**Calculated density, volume per atom and minimum direct gap of crystals that contain phosphorus**

We calculated the density, volume per atom and minimum direct gap of 13 crystals that contain phosphorus with PBE in SIESTA, and the table summarizes the results. The mean atomic mass is included for reference. It is fixed by the formula, not computed.

```
crystal              density (g/cm³)  volume per atom (Å³)  minimum direct gap (eV)  mean atomic mass (u)
B5P3N2 (Imm2)                  3.097                 9.383                     0.77                  17.5
Al5Sb2As2P (R3m)               3.610                25.725                     0.55                  55.9
Al5Sb4P (R3m)                  3.794                28.573                     0.25                  65.3
CdP2 (Pna2_1)                  4.003                24.107                     1.73                  58.1
AlInAsP (P3m1)                 4.086                25.163                     0.71                  61.9
Ga8AsP7 (Cm)                   4.088                21.564                     1.37                  53.1
Ba3P4 (Fdd2)                   4.131                30.769                     0.50                  76.6
Al5In3Sb4As2P2 (Cm)            4.317                28.322                     0.40                  73.6
InP (R-3m)                     4.485                26.992                     0.41                  72.9
Li2MgPbP2O8 (P-3)              4.588                11.253                     4.82                  31.1
GaInAsP (Cm)                   4.727                25.506                     0.19                  72.6
Ga4As3P (I-42m)                4.740                23.414                     0.40                  66.8
Hg3PBrO4 (P2_13)               8.802                16.279                     2.61                  86.3
```

Crystals with a larger volume per atom mostly have a smaller minimum direct gap, though this is a tendency and not a strict rule. Compare Ba3P4 with GaInAsP. Although Ba3P4 has the larger volume per atom (30.769 Å³ versus 25.506 Å³), its minimum direct gap of 0.50 eV is larger than the 0.19 eV of GaInAsP. Of all the crystals listed, Ba3P4 has the largest volume per atom, at 30.769 Å³. The smallest value belongs to B5P3N2, at 9.383 Å³.